A data brief on crystals of space group I-4: band gap, mean nearest-neighbour distance and maximum zone-centre phonon frequency without LO shift

This brief collects calculated values of band gap, mean nearest-neighbour distance and maximum zone-centre phonon frequency without LO shift for 10 crystals of space group I-4. All calculations were done with LDA in CP2K 2026.2.

| crystal | band gap (eV) | mean nearest-neighbour distance (Å) | max. phonon at Γ, no LO shift (cm⁻¹) |
|---|---|---|---|
| GaNO4 | 4.2 | 1.4493 | 936.30 |
| ScAl2InN4 | 2.7 | 1.9405 | 684.58 |
| GaTlCu2S4 | 0.0 | 2.2936 | 336.25 |
| ZnCuAgSnS4 | 0.0 | 2.3036 | 335.94 |
| AlGaAg2S4 | 1.3 | 2.3080 | 434.48 |
| YGaCu2S4 | 1.4 | 2.3100 | 355.73 |
| AlGaCu2Se4 | 0.5 | 2.3805 | 350.12 |
| Cu2ZnSnSe4 | 0.0 | 2.4023 | 227.86 |
| Ga4Sb2AsP | 0.5 | 2.4346 | 349.82 |
| Ga4BiSb2P | 0.0 | 2.4767 | 336.18 |

In most cases, a crystal whose band gap is larger also has a higher maximum zone-centre phonon frequency without LO shift. For YGaCu2S4 and AlGaAg2S4, the relation is reversed. The band gap of YGaCu2S4 is larger (1.4 eV against 1.3 eV), but its maximum zone-centre phonon frequency without LO shift is lower (355.73 cm⁻¹ against 434.48 cm⁻¹). Taking only the 5 crystals that contain copper, the band gap averages 0.4 eV. The remaining crystals average 1.7 eV.